# Table of effective hole mass and minimum direct gap for crystals that contain aluminium

Below are 9 crystals that contain aluminium. For each one, VASP calculations at the LAK level give the effective hole mass and minimum direct gap shown. All calculations use geometries relaxed beforehand with PBEsol.

```
crystal       structure  hole mass (mₑ)  minimum direct gap (eV)
Sc2Al3In3O12         R3           3.640                    4.132
MgAl2O4          spinel           2.509                    6.391
Y2Sc2AlN5            Cm           0.615                    1.531
AlGa2N3            Imm2           0.531                    3.376
Y6ScAlN8           P2/m           0.410                    0.801
Al3As2P            Imm2           0.325                    2.300
AlIn2AsP2         I-4m2           0.257                    1.919
Al2In5As6P         Imm2           0.199                    1.240
AlGa2SbAs2         Imm2           0.173                    1.212
```

- Sort the table by effective hole mass, and the minimum direct gap mostly increases along with it.
- Compare Y2Sc2AlN5 and Al3As2P: the effective hole mass is 0.615 mₑ for Y2Sc2AlN5 and 0.325 mₑ for Al3As2P, while the minimum direct gap is 1.531 eV and 2.300 eV. So Y2Sc2AlN5 has the larger effective hole mass but a smaller minimum direct gap.
- Of all entries, MgAl2O4 shows the largest minimum direct gap (6.391 eV) and Y6ScAlN8 the smallest (0.801 eV).
- The mean minimum direct gap is 1.668 eV for the 4 crystals that contain arsenic and 3.246 eV for the rest.